**Calculated values of density of states near the Fermi level, density and mean nearest-neighbour distance for elemental crystals**

This table collects our PBE+D4 results for the density of states near the Fermi level, density and mean nearest-neighbour distance of 14 elemental crystals. We run all calculations in VASP.

| crystal | structure | DOS within 0.2 eV of the Fermi level (states/eV per atom) | density (g/cm³) | mean nearest-neighbour distance (Å) |
|---|---|---|---|---|
| Au | fcc | 0.28 | 18.912 | 2.90 |
| In | I4/mmm | 0.45 | 7.311 | 3.30 |
| Se | Pm-3m | 0.48 | 6.023 | 2.79 |
| Se | Pbam | 0.49 | 5.923 | 2.58 |
| S | R-3m | 0.44 | 3.235 | 2.54 |
| S | Pm-3m | 0.45 | 3.231 | 2.54 |
| Al | fcc | 0.38 | 2.831 | 2.82 |
| Sr | bcc | 1.18 | 2.808 | 4.07 |
| Cs | bcc | 1.28 | 1.979 | 5.25 |
| Ca | I4/mmm | 1.39 | 1.641 | 3.75 |
| Rb | bcc | 0.89 | 1.638 | 4.83 |
| Ca | fcc | 1.30 | 1.601 | 3.89 |
| Na | bcc | 0.46 | 1.051 | 3.61 |
| K | bcc | 0.72 | 0.921 | 4.51 |

The density of states near the Fermi level is highest for Ca (I4/mmm), at 1.39 states/eV per atom, and lowest for Au, at 0.28 states/eV per atom. Crystals with a larger mean nearest-neighbour distance mostly have a higher density of states near the Fermi level as well. The tendency does not hold for Rb and Ca (I4/mmm). Although Rb has the larger mean nearest-neighbour distance of the two, 4.83 Å against 3.75 Å, its density of states near the Fermi level of 0.89 states/eV per atom is lower than the 1.39 states/eV per atom of Ca (I4/mmm).